Surface energy, mean nearest-neighbour distance, maximum atomic spin moment and density of states near the Fermi level calculated for films with (10-10) faces

PBEsol calculations with VASP 6.6.1 were performed for 8 films with (10-10) faces, and the resulting surface energy, mean nearest-neighbour distance, maximum atomic spin moment and density of states near the Fermi level are given in the table.

| crystal | crystal structure | film | surface energy (J/m²) | mean nearest-neighbour distance (Å) | max. spin moment of an atom (μB) | DOS within 0.2 eV of the Fermi level (states/eV per atom) |
|---|---|---|---|---|---|---|
| Ni(10-10) | hcp | 8.5 Å | 2.33 | 2.3988 | 0.7 | 1.81 |
| CoNi(10-10) | R-3m | 4.9 Å | 2.79 | 2.3746 | 1.9 | 1.40 |
| CoPd(10-10) | R-3m | 4.6 Å | 2.02 | 2.4146 | 2.0 | 1.28 |
| NbFe2(10-10) | P6_3/mmc | 4.1 Å | 3.16 | 2.4268 | 2.2 | 1.45 |
| CrFeSb2(10-10) | P-3m1 | 10.2 Å | 1.34 | 2.5630 | 2.9 | 0.93 |
| CrSb(10-10) | NiAs type | 10.3 Å | 1.17 | 2.6822 | 3.0 | 0.53 |
| FePd(10-10) | NiAs type | 6.9 Å | 1.82 | 2.5437 | 3.0 | 0.84 |
| Mn3FeTe4(10-10) | P-3m1 | 7.1 Å | 0.66 | 2.6129 | 3.6 | 0.82 |

In most cases, the density of states near the Fermi level is lower where the maximum atomic spin moment is larger. This tendency is not followed by NbFe2(10-10) and CoNi(10-10). Although the maximum atomic spin moment of NbFe2(10-10) is larger (2.2 μB against 1.9 μB), its density of states near the Fermi level of 1.45 states/eV per atom is higher than the 1.40 states/eV per atom of CoNi(10-10). The upper end of the density of states near the Fermi level range is occupied by Ni(10-10) (1.81 states/eV per atom) and the lower end by CrSb(10-10) (0.53 states/eV per atom).